## Band gaps for crystals of space group Pm that contain sulfur

The band gaps given below for 11 crystals of space group Pm that contain sulfur were obtained from LDA calculations performed with GPAW. The structures employed here were taken from earlier relaxations performed with rev-vdW-DF2. The mean atomic mass is fixed by the chemical formula and is therefore not a result of the calculations.

| crystal | band gap (eV) | mean atomic mass (u) |
|---|---|---|
| W2Mo2Te6SeS | 0.58 | 120 |
| Ge7SnSe6S2 | 0.56 | 73 |
| Ge7SnTe2Se5S | 0.47 | 82 |
| Ge2Sn2TeS3 | 0.35 | 76 |
| W2Mo2Te5S3 | 0.28 | 108 |
| Ga4In4Se7S | 0.27 | 83 |
| ReMo3Te2SeS5 | 0.00 | 81 |
| ReMo3Te3S5 | 0.00 | 85 |
| ZrPtTe2S2 | 0.00 | 101 |
| Re4Te5SeS2 | 0.00 | 127 |
| VSnSe2S2 | 0.00 | 65 |

The data do not reveal any clear connection between the mean atomic mass and the band gap. A mean band gap of 0.46 eV is found for the 3 crystals that contain germanium, and a mean of 0.14 eV for all others. Calculations at the LDA level generally underestimate band gaps relative to experiment.